This table gives the minimum optical phonon frequency, formation energy, volume per atom and maximum zone-centre phonon frequency without LO shift of 13 crystals of space group Amm2. The figures were calculated, using MACE-MPA-0 within MACE 0.3.16.

| crystal | min. optical phonon at Γ (cm⁻¹) | formation energy (eV/atom) | volume per atom (Å³) | max. phonon at Γ, no LO shift (cm⁻¹) |
|---|---|---|---|---|
| CoCu | 116.0 | 0.15 | 11.429 | 240 |
| Ag8SbAs3 | 41.3 | 0.09 | 19.928 | 146 |
| Ni3Au3Sn2 | 16.0 | 0.00 | 16.482 | 168 |
| ScNbGa2Sb2 | 73.8 | -0.32 | 20.022 | 205 |
| Ta2Ag2P3Cl3 | 46.4 | -0.42 | 19.481 | 344 |
| NiPd5Ge3 | 57.7 | -0.50 | 14.962 | 245 |
| Hf3CoRu2As3 | 43.5 | -0.78 | 15.870 | 249 |
| Ba8Sb2AsP | -27.7 | -0.80 | 40.523 | 133 |
| ZrHfGe2O6 | -233.2 | -2.50 | 14.542 | 696 |
| CsLiTa2O6 | -113.0 | -2.67 | 13.713 | 836 |
| Zr2HfSiO8 | -60.7 | -3.17 | 11.169 | 824 |
| NaYZr2O6 | -78.2 | -3.19 | 14.561 | 790 |
| SrCaZr2O6 | -88.2 | -3.32 | 14.857 | 776 |

The formation energy ranges from -3.32 eV/atom for SrCaZr2O6 up to 0.15 eV/atom for CoCu. As a general trend, a crystal with a higher formation energy tends to have a higher minimum optical phonon frequency too. One case running against this is Ag8SbAs3, whose formation energy (0.09 eV/atom) exceeds that of NiPd5Ge3 (-0.50 eV/atom) while its minimum optical phonon frequency (41.3 cm⁻¹) is lower than that of NiPd5Ge3 (57.7 cm⁻¹). Compare also ZrHfGe2O6 with NaYZr2O6. Of the two, ZrHfGe2O6 has the higher formation energy, -2.50 eV/atom as opposed to -3.19 eV/atom, and yet the lower minimum optical phonon frequency, -233.2 cm⁻¹ as opposed to -78.2 cm⁻¹. Of the crystals in the table, 5 contain oxygen. Their formation energy averages -2.97 eV/atom, against -0.32 eV/atom for the others.

Imaginary frequencies are written as negative numbers in this table. Such a frequency indicates that the structure, as set up here, is not stable.